The following values of outward shift of the neighbours and defect formation energy were computed for 8 point defects in crystals that contain nitrogen. All calculations were performed with PET-OMat-S in UPET 0.3.1.

<table>
<tr><th>crystal</th><th>crystal structure</th><th>defect</th><th>mean outward shift of neighbours (Å)</th><th>defect formation energy (eV)</th></tr>
<tr><td>ScAlGa2N4</td><td>P-42m</td><td>Al-on-Sc antisite, cell of 32 atoms</td><td>-0.15</td><td>-0.028</td></tr>
<tr><td>Si2GeN4</td><td>P2_1/m</td><td>N vacancy (site 1 of 4), cell of 27 atoms</td><td>-0.04</td><td>3.840</td></tr>
<tr><td>TiMoCN</td><td>P3m1</td><td>C-on-N antisite (next to 6 Mo), cell of 32 atoms</td><td>-0.04</td><td>0.879</td></tr>
<tr><td>Hf2CN</td><td>R-3m</td><td>N-on-C antisite, cell of 28 atoms</td><td>0.02</td><td>-1.446</td></tr>
<tr><td>Si3Ge3N8</td><td>Imm2</td><td>N vacancy (site 3 of 4), cell of 27 atoms</td><td>0.05</td><td>2.206</td></tr>
<tr><td>Hf4CN3</td><td>Pm-3m</td><td>Hf vacancy (next to 2 C and 4 N), cell of 31 atoms</td><td>0.07</td><td>3.547</td></tr>
<tr><td>Al5InN6</td><td>P2/m</td><td>Al vacancy (site 3 of 3), cell of 23 atoms</td><td>0.09</td><td>7.346</td></tr>
<tr><td>Ga2InN3</td><td>P3m1</td><td>Ga vacancy (site 2 of 2), cell of 23 atoms</td><td>0.26</td><td>6.476</td></tr>
</table>

Crystals with a higher defect formation energy are generally found to have a larger outward shift of the neighbours as well, although the trend is not followed in every case. Exceptions do occur. For the N vacancy in Si2GeN4, a defect formation energy of 3.840 eV is found together with an outward shift of the neighbours of -0.04 Å, and for the N vacancy in Si3Ge3N8, a defect formation energy of 2.206 eV together with an outward shift of the neighbours of 0.05 Å. Thus the N vacancy in Si2GeN4 has the higher defect formation energy, but its outward shift of the neighbours is smaller.